Computed outward shift of the neighbours and maximum gap near the Fermi level of point defects in crystals that contain germanium

Calculations with rVV10 in the unnamed code supplied the outward shift of the neighbours and maximum gap near the Fermi level shown for the 14 point defects in crystals that contain germanium in this table.

| crystal | crystal structure | defect | mean outward shift of neighbours (Å) | max. gap near the Fermi level (eV) |
|---|---|---|---|---|
| GeSb2Te2Se2 | – | Sb-on-Ge antisite, sheet, cell of 28 atoms | 0.073 | 0.65 |
| GeBi2Sb2Te7 | P3m1 | Te vacancy (site 7 of 7), cell of 47 atoms | -0.235 | 0.32 |
| Ge4TeSe2S | Pm | S-on-Se antisite (site 1 of 2), cell of 32 atoms | -0.091 | 0.72 |
| Ge4Se3S | Pm | Ge-on-S antisite, cell of 32 atoms | 0.163 | 0.32 |
| MgGe2Br6 | P-3m1 | Mg-on-Ge antisite, cell of 36 atoms | -0.132 | 2.35 |
| GeSb2Se4 | R3m | Se vacancy (site 2 of 4), cell of 27 atoms | -0.091 | 0.33 |
| GeBi2Te4 | R3m | Ge-on-Bi antisite (site 2 of 2), cell of 28 atoms | -0.087 | 0.38 |
| GeSnSe2 | Pmc2_1 | Se vacancy (next to 1 Ge and 2 Sn), cell of 31 atoms | -0.402 | 0.59 |
| ScGe2SbTe5 | P3m1 | Te vacancy (next to 3 Sb), cell of 35 atoms | -0.165 | 0.29 |
| Ge3SnTeSe3 | Pm | Se vacancy (next to 3 Ge), cell of 31 atoms | -0.420 | 0.48 |
| GeSnSb4Te8 | R-3m | Sb vacancy (site 2 of 2), cell of 41 atoms | -0.029 | 0.32 |
| GeSnO2 | P4/nmm | O vacancy (next to 4 Ge), cell of 31 atoms | -0.004 | 0.42 |
| MgGeSn2O4 | Pm | Sn vacancy (site 1 of 2), cell of 31 atoms | 0.635 | 0.51 |
| GeBi4Te7 | P-3m1 | Ge-on-Bi antisite (site 1 of 2), cell of 36 atoms | -0.100 | 0.35 |

The maximum gap near the Fermi level ranges from 0.29 eV for the Te vacancy in ScGe2SbTe5 to 2.35 eV for the Mg-on-Ge antisite in MgGe2Br6. The outward shift of the neighbours and the maximum gap near the Fermi level show no clear relation in this table.